We consider 6 crystals of space group Fm-3m. Their lattice parameter a, effective electron mass and band gap were calculated with SIESTA 5.4.2 at the PBE+D3 level and are listed below.

```
crystal       a (Å)  electron mass (mₑ)  band gap (eV)
Na6CdCl8    11.2673                 0.5            4.3
Cs2LiBiBr6  11.2420                 0.5            2.8
Rb2CaMgF6    8.6144                 0.5            6.8
Na6CdBr8    11.8533                 0.4            3.5
Na6CdI8     12.7111                 0.4            2.5
SrCaSn2O6    8.1969                 0.2            0.8
```

Of the crystals listed, Na6CdI8 has the largest lattice parameter a, 12.7111 Å, and SrCaSn2O6 the smallest, 8.1969 Å. No clear connection between the lattice parameter a and the band gap can be seen among these crystals. The lattice parameter a increases at every step of the series Na6CdCl8 11.2673 Å, Na6CdBr8 11.8533 Å, Na6CdI8 12.7111 Å, in which one element is replaced by the next one down its group. It should be kept in mind that such calculations do not establish whether every one of these crystals can be made. Some are known only on paper.